Worked example: defect formation energy and density of states near the Fermi level of zirconium interstitials

In this exercise we look at 6 zirconium interstitials. For each one, the defect formation energy and density of states near the Fermi level were calculated with PBE+D3(BJ), using VASP.

| crystal | crystal structure | defect | defect formation energy (eV) | DOS within 0.4 eV of the Fermi level (states/eV per atom) |
|---|---|---|---|---|
| ZrTe2 | CdI2 type | Zr interstitial, −0.75% biaxial strain in the (0001) plane, cell of 28 atoms | −0.866 | 0.416 |
| ZrCl3 | P6_3/mcm | Zr interstitial, cell of 25 atoms | 1.625 | 0.494 |
| BaZrTe6 | Amm2 | Zr interstitial, cell of 33 atoms | −0.528 | 0.375 |
| ZrPtTeSe3 | P3m1 | Zr interstitial, cell of 25 atoms | −1.357 | 0.444 |
| ZrTiSe4 | P2/m | Zr interstitial, +2.4% biaxial strain in the (100) plane, cell of 25 atoms | −2.074 | 0.465 |
| Zr2SeS3 | P3m1 | Zr interstitial, cell of 25 atoms | −4.375 | 0.470 |

The highest defect formation energy in the table belongs to the Zr interstitial in ZrCl3 (1.625 eV). The lowest belongs to the Zr interstitial in Zr2SeS3 (−4.375 eV). If we sort the crystals by density of states near the Fermi level, the defect formation energy values come out in no recognisable order. The 3 crystals that contain selenium have a mean defect formation energy of −2.602 eV. For the others, the mean is 0.077 eV.